Listed below are the density of states near the Fermi level and work function of 17 films with (110) faces that contain iridium, as calculated using PBE and the GPAW 26.7.0 code. These calculations were performed on structures relaxed earlier with PBEsol.

<table>
<tr><th>crystal</th><th>crystal structure</th><th>film</th><th>DOS within 0.2 eV of the Fermi level (states/eV per atom)</th><th>work function (eV)</th></tr>
<tr><td>Li2GaIr(110)</td><td>F-43m</td><td>8.4 Å</td><td>0.4</td><td>3.63</td></tr>
<tr><td>TiAlCuIr(110)</td><td>–</td><td>8 Å, Ti at the surface</td><td>0.6</td><td>4.17</td></tr>
<tr><td>TaAlCuIr(110)</td><td>–</td><td>8 Å, Ta at the surface</td><td>0.6</td><td>4.30</td></tr>
<tr><td>V2AlIr(110)</td><td>–</td><td>8 Å, Al at the surface</td><td>1.0</td><td>4.39</td></tr>
<tr><td>AlGaCuIr(110)</td><td>–</td><td>8 Å, Ga at the surface</td><td>0.4</td><td>4.70</td></tr>
<tr><td>V2PtIr(110)</td><td>–</td><td>8 Å, Pt at the surface</td><td>1.3</td><td>4.76</td></tr>
<tr><td>Al2CuIr(110)</td><td>–</td><td>8 Å, Al at the surface</td><td>0.4</td><td>4.76</td></tr>
<tr><td>VIr(110)</td><td>–</td><td>8 Å, Ir at the surface</td><td>1.3</td><td>4.79</td></tr>
<tr><td>Ni2IrRuSi4(110)</td><td>–</td><td>8 Å, Ir at the surface</td><td>0.5</td><td>4.87</td></tr>
<tr><td>Al2CoIr(110)</td><td>Heusler</td><td>8.3 Å</td><td>0.6</td><td>4.92</td></tr>
<tr><td>AlCu2Ir(110)</td><td>–</td><td>8 Å, Ir at the surface</td><td>0.5</td><td>4.93</td></tr>
<tr><td>Al3CoPtIr(110)</td><td>P4mm</td><td>8.1 Å</td><td>0.6</td><td>4.93</td></tr>
<tr><td>AlIr(110)</td><td>CsCl type</td><td>12.7 Å</td><td>0.3</td><td>5.01</td></tr>
<tr><td>AlCuPtIr(110)</td><td>–</td><td>8 Å, Pt at the surface</td><td>0.6</td><td>5.10</td></tr>
<tr><td>Co5Ir2(110)</td><td>–</td><td>9 Å, Ir at the surface</td><td>1.3</td><td>5.12</td></tr>
<tr><td>IrRu(110)</td><td>P4/mmm</td><td>11.4 Å</td><td>1.2</td><td>5.24</td></tr>
<tr><td>IrMoO5(110)</td><td>Amm2</td><td>6.8 Å</td><td>0.3</td><td>6.38</td></tr>
</table>

The work function is largest for IrMoO5(110) (6.38 eV) and smallest for Li2GaIr(110) (3.63 eV). No clear relation between the density of states near the Fermi level and the work function is apparent in these data.